### Boron-doped crystals that contain carbon: change in volume per atom, substitution energy and distance to the site's neighbours

This table gathers the change in volume per atom, substitution energy and distance to the site's neighbours of 13 boron-doped crystals that contain carbon, all computed at the PBEsol level with GPAW.

| crystal | crystal structure | defect | change in volume (%) | substitution energy (eV) | mean distance to neighbours (Å) |
|---|---|---|---|---|---|
| Si7C | P-43m | B-doped, cell of 32 atoms | -2.9 | 0.75 | 1.74 |
| TiSiC2 | P3m1 | B-doped, cell of 36 atoms | -1.7 | 2.99 | 1.76 |
| MoSi4C5 | P3m1 | B-doped, cell of 40 atoms | -1.7 | 1.37 | 1.74 |
| ZrSiC2 | R3m | B-doped, +3.6% biaxial strain in the (0001) plane, cell of 28 atoms | 0.8 | 2.17 | 1.97 |
| Ta2C | CdI2 type | B-doped, cell of 27 atoms | 0.6 | 0.71 | 2.21 |
| SiC | wurtzite | B-doped, cell of 36 atoms | 1.2 | 2.18 | 1.94 |
| TiTaC2 | R-3m | B-doped, cell of 28 atoms | 0.7 | 0.50 | 2.22 |
| Si3Ge2C | I-4m2 | B-doped, cell of 30 atoms | 1.0 | -1.01 | 2.13 |
| SiGe5C6 | P31m | B-doped, cell of 36 atoms | 0.9 | 0.90 | 2.00 |
| Ge3Sn2C | P3m1 | B-doped, cell of 24 atoms | 0.1 | -1.37 | 2.06 |
| Si3Sn2C5 | R3m | B-doped, cell of 30 atoms | -2.1 | 2.59 | 1.80 |
| TaNbC | P3m1 | B-doped, cell of 27 atoms | 0.5 | 0.74 | 2.21 |
| Ge7C | P-43m | B-doped, cell of 32 atoms | 0.4 | -1.58 | 2.16 |

Although their substitution energies are almost equal (0.75 eV for B-doped Si7C, 0.74 eV for B-doped TaNbC), the two differ markedly in distance to the site's neighbours, at 1.74 Å and 2.21 Å. Crystals with a higher substitution energy tend, on the whole, to have a smaller distance to the site's neighbours.

The trend fails for B-doped SiC against B-doped Si7C: B-doped SiC leads in substitution energy (2.18 eV against 0.75 eV), but its distance to the site's neighbours is larger (1.94 Å against 1.74 Å). The 8 crystals that contain silicon have a mean distance to the site's neighbours of 1.89 Å, the others one of 2.17 Å. These energies describe neutral defects, where atoms are exchanged with the pure elements.